# Crystals of three elements, calculated formation energy and Young's modulus

10 crystals of three elements. Columns: formation energy and Young's modulus. Values calculated with SevenNet-l3i5, run in SevenNet 0.13.0.

```
crystal           formation energy (eV/atom)  Young's modulus (GPa)
CsGaS2 (C2/c)                          -1.07                   14.1
CdCoSb4 (P2_1/c)                       -0.07                   42.8
Cd4CF4 (I4/mmm)                        -1.18                   57.2
Na2SiO3 (Cmc2_1)                       -2.36                   86.1
VAlFe2 (Heusler)                       -0.47                  150.5
NbCo2Rh (P4/mmm)                       -0.24                  152.1
ZrAlN2 (P-3m1)                         -1.02                  179.1
TiTaO4 (Pmn2_1)                        -2.84                  199.7
Si2SnC3 (Cmc2_1)                        0.14                  273.4
TaNbN2 (Ama2)                          -1.15                  476.9
```

Checked Young's modulus against formation energy: no clear connection in these data. The highest Young's modulus belongs to TaNbN2 (476.9 GPa) and the lowest to CsGaS2 (14.1 GPa).